### Calculated minimum direct gaps of crystals that contain oxygen

The calculations used PBE+D3 as implemented in GPAW 26.7.0. They were carried out for 11 crystals that contain oxygen. The table gives the resulting minimum direct gaps. The crystal structures had been relaxed with PBE before these calculations. The mean atomic mass depends only on the formula. It is not an output of the calculations.

```
crystal            mean atomic mass (u)  minimum direct gap (eV)
ZnO (rock salt)                    40.7                     1.96
BeO (zinc blende)                  12.5                     7.33
SiO2 (fluorite)                    20.0                     2.27
BAsO4 (I-4)                        25.0                     5.04
SiO2 (rutile)                      20.0                     5.08
Si2GeO6 (C222)                     25.0                     4.57
SiO2 (P4_12_12)                    20.0                     5.96
LiH2ClO (Cmcm)                     12.1                     5.39
Al4As3PO16 (I-4)                   25.8                     4.47
Si3SnO8 (P2/m)                     27.6                     2.75
La2LuAl3O9 (Cmmm)                  45.2                     3.62
```

The minimum direct gap ranges from 1.96 eV for ZnO to 7.33 eV for BeO. In most pairs of crystals, the one with the higher mean atomic mass has the smaller minimum direct gap. An exception appears with Al4As3PO16 and SiO2 (fluorite). With 25.8 u, Al4As3PO16 has the higher mean atomic mass, while SiO2 (fluorite) has 20.0 u. The minimum direct gap of Al4As3PO16, 4.47 eV, is larger than the 2.27 eV of SiO2 (fluorite).